### Calculated elastic constant C11 and maximum zone-centre phonon frequency without LO shift of crystals of four elements

Calculations with UPET at the PET-MAD-S 1.6+D3(BJ) level furnish the elastic constant C11 and maximum zone-centre phonon frequency without LO shift of the 17 crystals of four elements collected in the following table.

\begin{tabular}{lrrr}
\hline
crystal & structure & C11 (GPa) & max. phonon at Γ, no LO shift (cm⁻¹) \\
\hline
Rb4TiPtBr12 & P-3m1 & 37.7 & 286 \\
Rb4TiPtCl12 & P-3m1 & 42.1 & 360 \\
Rb2CdCl2F2 & P4/mmm & 60.1 & 354 \\
GaInTeSe & P3m1 & 71.1 & 258 \\
ZnCdAsI & P3m1 & 77.0 & 256 \\
Bi2TeSeS & R3m & 80.7 & 201 \\
GaCd2AgS4 & I-42m & 81.0 & 343 \\
Mg2Cd4TeS5 & P3m1 & 83.6 & 394 \\
MgZnHgS3 & P3m1 & 89.8 & 412 \\
Ga4TeSe2S & P3m1 & 93.5 & 325 \\
Ga4TeSeS2 & P3m1 & 97.5 & 336 \\
MgZn4SeS4 & R3m & 111.4 & 403 \\
AlGaInAs3 & P3m1 & 114.7 & 370 \\
ZnAlPS & R3m & 143.1 & 462 \\
LiHfAlPd & F-43m & 174.7 & 413 \\
Ga3In3WO12 & R3 & 218.2 & 891 \\
Sc2Al2GaN5 & R-3m & 490.4 & 758 \\
\hline
\end{tabular}

No crystal in the table exceeds Ga3In3WO12 in maximum zone-centre phonon frequency without LO shift (891 cm⁻¹), and none falls below Bi2TeSeS (201 cm⁻¹). There is a general tendency for the elastic constant C11 to be higher in those crystals whose maximum zone-centre phonon frequency without LO shift is higher. Compare Rb4TiPtCl12 with Bi2TeSeS. With 360 cm⁻¹ against 201 cm⁻¹, Rb4TiPtCl12 has a higher maximum zone-centre phonon frequency without LO shift, yet its elastic constant C11 of 42.1 GPa is lower than the 80.7 GPa of Bi2TeSeS.

Not all of these crystals need be obtainable in practice, and calculations of this sort cannot settle the matter. Some exist only on paper.